Below are 13 single layers. Their mean nearest-neighbour distance, band gap and energy above the bulk were computed at the r2SCAN+D3(BJ) level with the unnamed code.

```
crystal       mean nearest-neighbour distance (Å)  band gap (eV)  energy above the bulk (J/m²)
TaMo4Se10                                    2.53          0.000                           0.5
TaTeS                                        2.58          0.000                           0.5
Ta2PdSe5                                     2.55          0.000                           0.4
ZrHfTe2Se2                                   2.74          0.000                           0.3
InSbTe2Se                                    2.92          0.752                           0.3
HfSn3S8                                      2.56          1.334                           0.3
SiSbTe3                                      2.59          1.341                           0.3
InGeTe3                                      2.63          1.283                           0.3
MgPSe3                                       2.30          2.481                           0.3
Ga3InSe4                                     2.47          2.277                           0.3
YSiTe3                                       2.59          1.301                           0.3
Zr2TiSnN4Cl4                                 2.20          1.788                           0.2
AlCl3                                        2.32          6.313                           0.2
```

There is a general trend between the energy above the bulk and the band gap. It is not strict, but a higher energy above the bulk mostly means a smaller band gap. An example against the trend is MgPSe3 compared with Zr2TiSnN4Cl4. With 0.3 J/m² against 0.2 J/m², MgPSe3 has the higher energy above the bulk. Its band gap, however, is larger: 2.481 eV against 1.788 eV. Of the crystals in the table, 3 contain tantalum. Their average band gap is 0.000 eV. For the remaining crystals the average is 1.887 eV.